Point defects in crystals that contain molybdenum: gap between filled and empty levels and maximum shift of a host atom

Listed here are 12 point defects in crystals that contain molybdenum together with their gap between filled and empty levels and maximum shift of a host atom, each obtained from a PBE+D3(BJ) calculation in GPAW.

\begin{tabular}{lrrrr}
\hline
crystal & crystal structure & defect & gap between filled and empty levels (eV) & max. shift of a host atom (Å) \\
\hline
WMoTeSe3 & P3m1 & H interstitial, cell of 25 atoms & 0.00 & 0.05 \\
MoTeS & P3m1 & Mo vacancy (site 2 of 4), cell of 35 atoms & 0.00 & 0.28 \\
WMoSe4 & Pmma & W interstitial, cell of 25 atoms & 0.00 & 1.05 \\
W2Mo2Se5S3 & P3m1 & Se-on-W antisite (next to 3 S and 3 Se), cell of 36 atoms & 0.00 & 0.20 \\
Mo4Se3S5 & Pm & Se-on-S antisite (site 4 of 5), cell of 24 atoms & 0.63 & 0.03 \\
W3MoTe2Se6 & Pm & Se-on-Te antisite (next to 2 Mo and 1 W), cell of 24 atoms & 0.78 & 0.04 \\
WMo3Se2S6 & Cm & S vacancy (site 2 of 6), cell of 23 atoms & 0.31 & 0.06 \\
Mo4Te2Se3S3 & Pm & Se vacancy (site 1 of 3), cell of 23 atoms & 0.00 & 0.09 \\
Li2Mo6P3Cl3 & Pm & Cl-on-Mo antisite (site 2 of 6), cell of 28 atoms & 0.00 & 0.51 \\
MoSeS & P-6m2 & S vacancy, cell of 23 atoms & 0.04 & 0.05 \\
Mo2Se3S & P3m1 & Mo interstitial, cell of 25 atoms & 0.00 & 1.03 \\
MoSe2 & P6\_3/mmc & Se interstitial, cell of 25 atoms & 0.00 & 0.31 \\
\hline
\end{tabular}

Crystals with a larger maximum shift of a host atom tend to have a smaller gap between filled and empty levels, though the trend is not strict. Not every pair follows it, however. For the S vacancy in WMo3Se2S6 the maximum shift of a host atom is 0.06 Å and for the H interstitial in WMoTeSe3 it is 0.05 Å, so the S vacancy in WMo3Se2S6 has the larger maximum shift of a host atom, but its gap between filled and empty levels of 0.31 eV is larger than the 0.00 eV found for the H interstitial in WMoTeSe3.